This table covers volume per atom and density for 13 crystals of space group I4/mmm. The numbers come from calculations. They were run in VASP 6.6.1 with r2SCAN. The mean atomic mass is not a calculated result. It follows from the formula.

\begin{tabular}{lrrr}
\hline
crystal & volume per atom (Å³) & density (g/cm³) & mean atomic mass (u) \\
\hline
ZrTa2N3 & 11.137 & 12.30 & 83 \\
CaZn2O3 & 11.222 & 5.40 & 36 \\
Mn2Ga & 11.396 & 8.72 & 60 \\
YSc2In2N5 & 12.658 & 6.28 & 48 \\
Zn3Ge & 15.532 & 7.18 & 67 \\
Li3Ag & 16.700 & 3.20 & 32 \\
Ga & 17.843 & 6.49 & 70 \\
Ta & 18.443 & 16.29 & 181 \\
NaGa4 & 19.520 & 5.14 & 60 \\
Ag5Hg4 & 19.574 & 12.65 & 149 \\
SrZn2Ge2 & 20.281 & 5.95 & 73 \\
AlHg2 & 21.513 & 11.02 & 143 \\
CsAgO & 27.229 & 5.22 & 86 \\
\hline
\end{tabular}

Ta has the highest density in the table, at 16.29 g/cm³. Li3Ag has the lowest, at 3.20 g/cm³. The density tends to follow the mean atomic mass. Crystals whose mean atomic mass is higher mostly have a density that is higher.

CsAgO and Mn2Ga break this trend. CsAgO has the higher mean atomic mass of the two, 86 u against 60 u. Yet its density is lower: 5.22 g/cm³ against 8.72 g/cm³. Density depends on two things: mean atomic mass and volume per atom. CsAgO wins on mass, since its atoms are heavier. It loses on volume, at 27.229 Å³ against 11.396 Å³ for Mn2Ga. The volume wins, so CsAgO is less dense.